This table holds density of states near the Fermi level and work function for 17 films that contain tin, each obtained from PBE calculations run in GPAW. The crystal structures had been relaxed with PBEsol before these calculations.

| crystal | crystal structure | film | DOS within 0.2 eV of the Fermi level (states/eV per atom) | work function (eV) |
|---|---|---|---|---|
| In3Au2Sn(11-20) | R3m | 4.6 Å | 0.491 | 4.118 |
| InPdSn2(11-20) | P-3m1 | 8.9 Å | 0.518 | 4.342 |
| Sr5Al3Ga5Sn2(11-20) | – | 11 Å, Sn at the surface | 0.630 | 3.691 |
| InCu4Ag2Sn(100) | – | 9 Å, In at the surface | 0.395 | 4.525 |
| CuSn4(110) | Ccce | 11.1 Å | 0.453 | 4.028 |
| SiSn(11-20) | NiAs type | 3.8 Å | 0.621 | 4.771 |
| Si13Sn2C5(11-20) | – | 8 Å, Sn at the surface | 0.264 | 3.958 |
| Au2SnTe3(100) | Imm2 | 6.8 Å | 0.299 | 4.445 |
| TiSnSe(11-20) | P3m1 | 5.0 Å | 0.875 | 4.023 |
| Al2Sn(100) | – | 9 Å, Al at the surface | 0.506 | 4.097 |
| PdSn4(110) | Ccce | 8.4 Å | 0.447 | 4.165 |
| Li2CdGe2Sn(11-20) | R3m | 6.7 Å | 0.421 | 4.099 |
| HfSn(11-20) | R-3m | 9.6 Å | 0.761 | 3.551 |
| LiGaSnAs2(11-20) | – | 8 Å, Ga at the surface | 0.265 | 4.362 |
| MnAl2FeSn2(001) | P-4m2 | 6.0 Å | 0.796 | 4.515 |
| CoCuSn(11-20) | P6_3/mmc | 6.4 Å | 1.123 | 4.434 |
| CuSn(11-20) | NiAs type | 8.2 Å | 0.440 | 4.467 |

In this set, work function shows no clear dependence on density of states near the Fermi level. SiSn(11-20) has the largest work function in the table, 4.771 eV, and HfSn(11-20) the smallest, 3.551 eV.